Here we have 8 films with (11-20) faces, and for each of them the electron affinity, minimum direct gap and ionisation energy as calculated with rSCAN. The calculations were run in VASP 6.6.1. Before these calculations, the structures had been relaxed with a different method, PBEsol.

| crystal | crystal structure | film | electron affinity (eV) | minimum direct gap (eV) | ionisation energy (eV) |
|---|---|---|---|---|---|
| AlGaSbAs(11-20) | R3m | 6.3 Å | 4.9 | 0.4 | 5.17 |
| Al2AsP(11-20) | R3m | 9.9 Å | 4.7 | 1.5 | 5.81 |
| Al2PN(11-20) | R3m | 6.9 Å | 3.8 | 1.7 | 5.52 |
| MgPbSeS(11-20) | R3m | 8.0 Å | 3.2 | 2.2 | 5.31 |
| TlBiS2(11-20) | R-3m | 4.1 Å | 3.1 | 2.3 | 5.21 |
| Mg4TeS3(11-20) | P3m1 | 10.4 Å | 3.0 | 2.9 | 5.81 |
| Sc3C2F(11-20) | P-3m1 | 6.6 Å | 2.5 | 1.0 | 3.42 |
| LiAlO2(11-20) | R-3m | 7.0 Å | 2.1 | 3.9 | 5.98 |

On the whole, crystals with a larger minimum direct gap also have a higher ionisation energy, though the pattern is not without exceptions. TlBiS2(11-20) does not fit this tendency: its minimum direct gap is larger than that of Al2AsP(11-20) (2.3 eV against 1.5 eV), yet its ionisation energy is lower (5.21 eV against 5.81 eV). No crystal in the table exceeds LiAlO2(11-20) in minimum direct gap, which reaches 3.9 eV there, and none falls below AlGaSbAs(11-20), at 0.4 eV.